## Calculated formation energies for crystals that contain arsenic

Calculations with PBEsol in VASP supplied the formation energies for the 6 crystals that contain arsenic listed here. The mean atomic mass in the table is not a result of the calculations. It follows directly from the chemical formula.

```
crystal	structure	formation energy (eV/atom)	mean atomic mass (u)
RuPbAs2	R3m	0.271	114.5
Rb2NbAsP	Immm	-0.023	73.9
Ga5InAs4P2	R3	-0.294	68.8
AlIn4AsP4	Imm2	-0.254	68.5
Al2Ga4SbAs4P	C2	-0.317	65.4
SrCaFe4As4	Cmmm	-0.592	65.1
```

A higher formation energy usually goes along with a higher mean atomic mass, although the pattern is not strict. One departure from the rule concerns AlIn4AsP4 and Ga5InAs4P2. Although AlIn4AsP4 has the higher formation energy (−0.254 eV/atom, compared with −0.294 eV/atom), its mean atomic mass of 68.5 u is lower than the 68.8 u of Ga5InAs4P2. Among these crystals, RuPbAs2 has the highest formation energy, at 0.271 eV/atom, and SrCaFe4As4 the lowest, at −0.592 eV/atom.